### Point defects in crystals that contain silicon: defect formation energy and density of states near the Fermi level

Listed here are 12 point defects in crystals that contain silicon together with their defect formation energy and density of states near the Fermi level. The values were computed with PBEsol in GPAW.

| crystal | crystal structure | defect | defect formation energy (eV) | DOS within 0.4 eV of the Fermi level (states/eV per atom) |
|---|---|---|---|---|
| Si2GeC | R3m | Ge vacancy, cell of 27 atoms | −1.9 | 0.162 |
| Nb2VSi6 | C222 | Nb-on-V antisite, cell of 36 atoms | −0.3 | 0.359 |
| HfCoNiSi2 | I-4m2 | Ni-on-Co antisite, cell of 25 atoms | −0.1 | 0.627 |
| CoNiSi4 | R-3m | Ni-on-Co antisite, cell of 24 atoms | 0.4 | 0.170 |
| HfTaSi2 | R-3m | Si interstitial, cell of 29 atoms | 0.8 | 0.487 |
| Si3Sn | C2/m | Sn vacancy, cell of 31 atoms | 1.2 | 0.181 |
| ZrTaIr2Si2 | Pmn2_1 | Si-on-Ir antisite (site 2 of 2), cell of 24 atoms | 1.8 | 0.423 |
| ZrPtSi2 | Pmn2_1 | Pt vacancy, cell of 31 atoms | 2.2 | 0.358 |
| HfTiSi4 | F222 | Si vacancy (10-fold site), cell of 35 atoms | 2.7 | 0.416 |
| Co3NiSi8 | Cmmm | Si-on-Co antisite (site 2 of 2), cell of 24 atoms | 3.0 | 0.232 |
| WMoSi4 | Cmmm | Mo vacancy, cell of 35 atoms | 3.8 | 0.127 |
| CoNi3Si8 | Pmmm | C interstitial, cell of 25 atoms | 4.0 | 0.229 |

Among these crystals the density of states near the Fermi level is highest for the Ni-on-Co antisite in HfCoNiSi2 (0.627 states/eV per atom) and lowest for the Mo vacancy in WMoSi4 (0.127 states/eV per atom). The values of the density of states near the Fermi level and of the defect formation energy appear unrelated in this table. For the 3 entries that contain hafnium, the mean density of states near the Fermi level comes to 0.510 states/eV per atom. The rest of the table averages 0.249 states/eV per atom. Each defect is neutral. Atoms added or removed are exchanged with the pure elements, and the energies refer to this.